Calculated values (SevenNet-l3i5, SevenNet) of the mean nearest-neighbour distance and surface energy are listed for 10 films with (11-20) faces.

<table>
<tr><th>crystal</th><th>crystal structure</th><th>film</th><th>mean nearest-neighbour distance (Å)</th><th>surface energy (J/m²)</th></tr>
<tr><td>In2PN(11-20)</td><td>R3m</td><td>3.8 Å</td><td>2.18</td><td>0.43</td></tr>
<tr><td>TaNbC2(11-20)</td><td>P-6m2</td><td>7.6 Å</td><td>2.18</td><td>2.30</td></tr>
<tr><td>FeCoSi4(11-20)</td><td>R-3m</td><td>3.8 Å</td><td>2.21</td><td>1.78</td></tr>
<tr><td>MoP(11-20)</td><td>WC type</td><td>4.9 Å</td><td>2.46</td><td>1.62</td></tr>
<tr><td>Li2ZnSi3(11-20)</td><td>P3m1</td><td>8.1 Å</td><td>2.49</td><td>0.43</td></tr>
<tr><td>AlGa2Sb2As(11-20)</td><td>P3m1</td><td>4.2 Å</td><td>2.54</td><td>0.40</td></tr>
<tr><td>ZnCdTeSe(11-20)</td><td>R3m</td><td>8.8 Å</td><td>2.55</td><td>0.24</td></tr>
<tr><td>In3AsP2(11-20)</td><td>P3m1</td><td>6.3 Å</td><td>2.59</td><td>0.53</td></tr>
<tr><td>IrRu(11-20)</td><td>R-3m</td><td>8.0 Å</td><td>2.64</td><td>2.85</td></tr>
<tr><td>ZrTi2(11-20)</td><td>P-6m2</td><td>7.0 Å</td><td>2.78</td><td>1.27</td></tr>
</table>

The surface energy is highest for IrRu(11-20) (2.85 J/m²) and lowest for ZnCdTeSe(11-20) (0.24 J/m²). No clear link between surface energy and mean nearest-neighbour distance is visible here.